Films with (11-20) faces that contain nitrogen: calculated ionisation energy, electron affinity, minimum direct gap and mean nearest-neighbour distance

The table below lists the ionisation energy, electron affinity, minimum direct gap and mean nearest-neighbour distance of 10 films with (11-20) faces that contain nitrogen, calculated with PBEsol in Quantum ESPRESSO.

| crystal | crystal structure | film | ionisation energy (eV) | electron affinity (eV) | minimum direct gap (eV) | mean nearest-neighbour distance (Å) |
|---|---|---|---|---|---|---|
| AlGa2N3(11-20) | P3m1 | 9.5 Å | 5.773 | 3.89 | 1.9 | 1.8773 |
| In2PN(11-20) | P3m1 | 3.8 Å | 5.404 | 3.81 | 1.7 | 2.1570 |
| ScAlN2(11-20) | R-3m | 6.1 Å | 3.858 | 2.65 | 1.6 | 1.9367 |
| MgZnNF(11-20) | P-6m2 | 5.3 Å | 4.592 | 3.21 | 1.5 | 1.9570 |
| AlBPN(11-20) | P3m1 | 4.7 Å | 5.438 | 4.05 | 1.5 | 1.6823 |
| Sc3AlN4(11-20) | R-3m | 6.2 Å | 3.703 | 2.68 | 1.4 | 2.0001 |
| ZnSiN2(11-20) | P3m1 | 6.1 Å | 5.437 | 4.10 | 1.3 | 1.7528 |
| AlGaPN(11-20) | P3m1 | 5.3 Å | 5.433 | 4.42 | 1.2 | 1.9746 |
| BaSrNF(11-20) | R3m | 5.8 Å | 2.237 | 1.85 | 0.5 | 2.4337 |
| BaHfN2(11-20) | R3m | 5.5 Å | 2.809 | 2.60 | 0.2 | 2.1214 |

Among the crystals considered, BaSrNF(11-20) has the largest mean nearest-neighbour distance (2.4337 Å) and AlBPN(11-20) the smallest (1.6823 Å). As a rule, though not without exceptions, crystals whose ionisation energy is higher have a smaller mean nearest-neighbour distance.

One departure from the trend involves In2PN(11-20) and ScAlN2(11-20): In2PN(11-20) has the higher ionisation energy of the two (5.404 eV versus 3.858 eV) but the larger mean nearest-neighbour distance (2.1570 Å versus 1.9367 Å). Although In2PN(11-20) and AlBPN(11-20) have nearly the same ionisation energy (5.404 eV and 5.438 eV), their mean nearest-neighbour distance differs markedly (2.1570 Å and 1.6823 Å).